We calculated elastic constant C33 and Poisson's ratio for 11 crystals that contain lithium with WC, using SIESTA 5.4.2, and put the results in the table below.

```json
[
  {"crystal": "CaLiSb", "structure": "P4/nmm", "C33 (GPa)": 51.8, "Poisson's ratio": 0.2041},
  {"crystal": "LiYS2", "structure": "R-3m", "C33 (GPa)": 77.0, "Poisson's ratio": 0.2296},
  {"crystal": "Li2ZrF6", "structure": "P-31m", "C33 (GPa)": 110.5, "Poisson's ratio": 0.2339},
  {"crystal": "BaLi2Se2", "structure": "I4/mmm", "C33 (GPa)": 74.5, "Poisson's ratio": 0.2474},
  {"crystal": "Li2NbF6", "structure": "P-31m", "C33 (GPa)": 105.4, "Poisson's ratio": 0.2533},
  {"crystal": "LiNbO3", "structure": "R3c", "C33 (GPa)": 230.3, "Poisson's ratio": 0.2579},
  {"crystal": "SrLi4N2", "structure": "I4_1/amd", "C33 (GPa)": 119.1, "Poisson's ratio": 0.2671},
  {"crystal": "CsLi3S2", "structure": "P-3m1", "C33 (GPa)": 8.6, "Poisson's ratio": 0.2853},
  {"crystal": "NaLiCu2Se2", "structure": "P4mm", "C33 (GPa)": 49.3, "Poisson's ratio": 0.2923},
  {"crystal": "Li2Ag", "structure": "P6/mmm", "C33 (GPa)": 120.2, "Poisson's ratio": 0.3046},
  {"crystal": "Li2HgSiSe4", "structure": "I-42m", "C33 (GPa)": 41.3, "Poisson's ratio": 0.3592}
]
```

There's no obvious trend connecting elastic constant C33 with Poisson's ratio in these data. LiNbO3 has the highest elastic constant C33 here, 230.3 GPa. At the other end is CsLi3S2, with 8.6 GPa.